## Crystals of space group I-4: cohesive energies

The cohesive energies given here for 8 crystals of space group I-4 are calculated values, obtained with RPA@HF in VASP. Relaxation of the crystal structures had been carried out with r2SCAN before these calculations. The mean atomic mass listed in the table is obtained from the formula alone.

```json
[
  {"crystal": "InTlTeS4", "mean atomic mass (u)": 82.1, "cohesive energy (eV/atom)": 2.562},
  {"crystal": "Cd2SiGeN4", "mean atomic mass (u)": 47.7, "cohesive energy (eV/atom)": 3.736},
  {"crystal": "Ba2SiGeN4", "mean atomic mass (u)": 53.9, "cohesive energy (eV/atom)": 4.450},
  {"crystal": "Sr2SiGeN4", "mean atomic mass (u)": 41.5, "cohesive energy (eV/atom)": 4.504},
  {"crystal": "Mg2SiGeN4", "mean atomic mass (u)": 25.7, "cohesive energy (eV/atom)": 4.537},
  {"crystal": "Ca2SiGeN4", "mean atomic mass (u)": 29.6, "cohesive energy (eV/atom)": 4.637},
  {"crystal": "AgGeBO4", "mean atomic mass (u)": 36.5, "cohesive energy (eV/atom)": 4.750},
  {"crystal": "AgSiBO4", "mean atomic mass (u)": 30.1, "cohesive energy (eV/atom)": 5.418}
]
```

The highest cohesive energy in the table is found for AgSiBO4 (5.418 eV/atom), the lowest for InTlTeS4 (2.562 eV/atom). A general tendency is observed for the mean atomic mass to fall as the cohesive energy rises. An exception is formed by AgGeBO4 and Mg2SiGeN4: AgGeBO4 has the higher cohesive energy (4.750 eV/atom against 4.537 eV/atom), yet its mean atomic mass is higher (36.5 u against 25.7 u). No steady trend in the cohesive energy is seen along the series Mg2SiGeN4 4.537 eV/atom, Ca2SiGeN4 4.637 eV/atom, Sr2SiGeN4 4.504 eV/atom, Ba2SiGeN4 4.450 eV/atom, in which a single element moves down its group.